Computed ionisation energy, electron affinity and minimum direct gap for films that contain oxygen

The ionisation energy, electron affinity and minimum direct gap in this table came from revPBE calculations run in SIESTA, one for each of the 10 films that contain oxygen. The geometries came from an earlier relaxation with PBEsol.

| crystal | crystal structure | film | ionisation energy (eV) | electron affinity (eV) | minimum direct gap (eV) |
|---|---|---|---|---|---|
| SiGeO4(001) | P-42_1m | 16.7 Å | 6.08 | 5.2 | 0.895 |
| LuYO3(11-20) | P3m1 | 7.2 Å | 3.99 | 0.9 | 3.194 |
| CdTiO3(10-11) | R-3 | 4.3 Å | 5.41 | 2.9 | 2.729 |
| Sr2HfSnO6(100) | I4/m | 11.4 Å | 5.61 | 2.8 | 2.811 |
| Sc2O3(0001) | R-3c | 9.4 Å | 7.88 | 3.7 | 4.263 |
| MgSiO3(001) | C2/m | 16.5 Å | 5.78 | 2.9 | 2.874 |
| Ga2O3(100) | C2/m | 17.9 Å | 6.86 | 4.5 | 2.333 |
| HfSiO4(100) | Pmn2_1 | 4.5 Å | 6.16 | 3.1 | 3.155 |
| HfTiO4(010) | P2_12_12 | 7.6 Å | 6.17 | 3.5 | 2.665 |
| SnO2(001) | rutile | 6.4 Å | 6.50 | 5.7 | 0.794 |

Looking down the minimum direct gap column, Sc2O3(0001) came out on top with 4.263 eV, while SnO2(001) was at the other end with 0.794 eV. On the whole, electron affinity and minimum direct gap pulled in opposite directions here. Where the electron affinity was larger, the minimum direct gap was mostly smaller. An exception we marked was Sc2O3(0001). Its electron affinity of 3.7 eV was larger than the 2.8 eV of Sr2HfSnO6(100), but its minimum direct gap of 4.263 eV came out larger than the 2.811 eV of Sr2HfSnO6(100).